# Calculated electron affinity, ionisation energy and minimum direct gap of single layers

The table lists the electron affinity, ionisation energy and minimum direct gap of 14 single layers. All values were calculated with LDA in Quantum ESPRESSO 7.5.

| crystal | electron affinity (eV) | ionisation energy (eV) | minimum direct gap (eV) |
|---|---|---|---|
| SiF4 | 3.8 | 11.020 | 7.5 |
| GeF4 | 6.3 | 10.984 | 5.1 |
| PbF4 | 7.9 | 10.845 | 3.1 |
| ZrSnO4 | 5.6 | 8.282 | 3.1 |
| CdCl2 | 4.1 | 8.005 | 3.9 |
| CdBr2 | 4.0 | 7.235 | 3.2 |
| TiPbBr6 | 5.4 | 6.798 | 1.4 |
| ZrS2 | 5.5 | 6.502 | 1.6 |
| GeO | 3.8 | 5.858 | 2.1 |
| AlN | 2.6 | 5.637 | 3.7 |
| Bi2Te3 | 4.6 | 5.567 | 1.2 |
| FePS4 | 5.2 | 5.489 | 0.6 |
| B2AsN | 4.2 | 5.359 | 1.1 |
| MgPb2O3 | 2.2 | 4.856 | 2.8 |

Of all entries, SiF4 has the largest minimum direct gap (7.5 eV) and FePS4 the smallest minimum direct gap (0.6 eV). As a rule, a larger minimum direct gap comes with a higher ionisation energy here, with some exceptions. AlN and TiPbBr6 go against this. AlN has the larger minimum direct gap (3.7 eV against 1.4 eV), yet its ionisation energy is lower (5.637 eV against 6.798 eV). The mean minimum direct gap is 5.2 eV among the 3 crystals that contain fluorine and 2.2 eV among the others.